The values in this table are calculated mean nearest-neighbour distance and longitudinal speed of sound for 12 crystals that contain tungsten, obtained with PET-OMat-S as implemented in UPET.

| crystal | structure | mean nearest-neighbour distance (Å) | longitudinal speed of sound (km/s) |
|---|---|---|---|
| PtIrWMo | Pmmm | 2.749 | 5.226 |
| VW3N4 | P3m1 | 1.962 | 5.496 |
| NbWSi2 | Immm | 2.544 | 5.504 |
| Nb3W2Mo2 | Fmm2 | 2.751 | 5.210 |
| NbW2Si3Ge3 | I4mm | 2.671 | 6.066 |
| TaNbW2C4 | P2/m | 2.203 | 6.489 |
| K2WSnO6 | P4/mmm | 2.135 | 6.630 |
| NiWSi4 | C2/m | 2.368 | 5.949 |
| WMoO6 | P4/mmm | 1.915 | 8.171 |
| WSi | WC type | 2.533 | 5.186 |
| TaNi6W | P-6m2 | 2.526 | 5.407 |
| AgPtW2 | Pmm2 | 2.753 | 4.255 |

The largest mean nearest-neighbour distance in the table belongs to AgPtW2, at 2.753 Å, and the smallest to WMoO6, at 1.915 Å. Crystals with a higher longitudinal speed of sound mostly have a smaller mean nearest-neighbour distance. NbW2Si3Ge3 and VW3N4 go against this tendency. The longitudinal speed of sound of NbW2Si3Ge3 is higher (6.066 km/s against 5.496 km/s), yet its mean nearest-neighbour distance is larger: 2.671 Å against 1.962 Å.